Films with (010) faces and their calculated work function and surface energy

Calculations with PBE in GPAW have given us the work function and surface energy of 10 films with (010) faces, which are set out in the table below.

```
crystal       crystal structure    film  work function (eV)  surface energy (J/m²)
Al3Ga2(010)                C2/m   8.8 Å               3.919                    0.8
YGe(010)                   Cmcm   5.4 Å               2.664                    1.0
HfNbAl6(010)               C2/m   5.8 Å               4.300                    1.9
ZrSn2(010)                 Fddd  12.1 Å               4.351                    1.1
W2Mo(010)                  Cmmm  14.3 Å               3.980                    3.7
NbWMoC3(010)               Amm2   5.9 Å               4.181                    3.0
HfPtSi2(010)             Pmc2_1   6.8 Å               3.429                    2.4
CaZrSi2(010)               Amm2   4.1 Å               3.551                    1.4
CoAs(010)                  Pnma   3.5 Å               4.904                    0.6
TiNbAl6(010)               C2/m   9.6 Å               4.348                    1.9
```

The surface energy and the work function do not appear to be connected in any clear way for these crystals. The highest surface energy in the table belongs to W2Mo(010) (3.7 J/m²), and the lowest to CoAs(010) (0.6 J/m²).